### Summary of longitudinal speed of sound, transverse speed of sound and maximum zone-centre phonon frequency without LO shift for crystals that contain copper

Calculations with PET-MAD-S 1.6 in UPET 0.3.1 were carried out for 15 crystals that contain copper, and the resulting longitudinal speed of sound, transverse speed of sound and maximum zone-centre phonon frequency without LO shift are collected below. It should be kept in mind that some of these crystals are known only from calculations. Whether all of them can be made is not shown here.

| crystal | structure | longitudinal speed of sound (km/s) | transverse speed of sound (km/s) | max. phonon at Γ, no LO shift (cm⁻¹) |
|---|---|---|---|---|
| Cu2O | Pn-3m | 4.75 | 1.226 | 661 |
| Cu4Br3Cl | Pm-3m | 3.66 | 1.305 | 163 |
| BaCuTe2 | P4/nmm | 3.00 | 1.417 | 188 |
| InCuTe2 | R-3m | 3.37 | 1.613 | 145 |
| Al4CuW | Cmme | 4.60 | 1.873 | 362 |
| ZnCu2PbS4 | Ama2 | 3.86 | 1.950 | 312 |
| ZnCu2PbSe2S2 | Fmm2 | 4.03 | 2.017 | 286 |
| MgCu4S5 | I-4 | 5.14 | 2.051 | 349 |
| ZrHfCu | I4mm | 4.11 | 2.177 | 186 |
| InCu7 | Fm-3m | 4.62 | 2.420 | 260 |
| Al3CuAg | P3m1 | 5.27 | 2.581 | 332 |
| Al2CuAg | Pmm2 | 4.97 | 2.584 | 320 |
| InCuSn2P4 | I-4 | 4.84 | 2.623 | 334 |
| Ga2CuPS2 | I-4m2 | 5.44 | 2.970 | 372 |
| TiCu4Ru | F-43m | 5.64 | 3.093 | 390 |

Of the crystals listed, TiCu4Ru has the highest longitudinal speed of sound, at 5.64 km/s, and BaCuTe2 the lowest, at 3.00 km/s. A higher longitudinal speed of sound mostly goes with a higher transverse speed of sound. An exception is seen for Cu2O and ZnCu2PbS4: Cu2O has the higher longitudinal speed of sound of the two (4.75 km/s against 3.86 km/s), yet its transverse speed of sound is lower (1.226 km/s against 1.950 km/s). For Cu2O (4.75 km/s) and InCuSn2P4 (4.84 km/s), the longitudinal speed of sound is nearly the same, whereas the transverse speed of sound is 1.226 km/s for the former and 2.623 km/s for the latter.